Computed values of minimum direct gap, effective electron mass and effective hole mass: crystals with the half-Heusler structure

The table lists minimum direct gap, effective electron mass and effective hole mass for 6 crystals with the half-Heusler structure, calculated with HSE06 in VASP. Lattice parameters and atomic positions come from an earlier relaxation with r2SCAN. Unlike the other quantities, the mean atomic mass requires no calculation beyond the formula.

| crystal | minimum direct gap (eV) | electron mass (mₑ) | hole mass (mₑ) | mean atomic mass (u) |
|---|---|---|---|---|
| NbTlPt | 1.1 | 0.729 | 0.23 | 164 |
| HfNiGe | 1.7 | 0.471 | 0.43 | 103 |
| NbRhGe | 1.7 | 0.236 | 0.45 | 89 |
| NbRhSi | 1.5 | 0.223 | 0.44 | 75 |
| NbInPt | 1.0 | 0.183 | 0.23 | 134 |
| NbGaPt | 1.1 | 0.176 | 0.24 | 119 |

- A larger effective hole mass mostly goes with a larger minimum direct gap in this set.
- The tendency does not hold in every case. Compare NbRhSi and HfNiGe: the former has the larger effective hole mass (0.44 mₑ against 0.43 mₑ), but its minimum direct gap is smaller (1.5 eV against 1.7 eV).
- Along the series NbGaPt 1.1 eV, NbInPt 1.0 eV, NbTlPt 1.1 eV, the minimum direct gap does not change monotonically down the group.
- For the 3 entries that contain platinum, the mean minimum direct gap is 1.1 eV, compared with 1.6 eV for all other entries.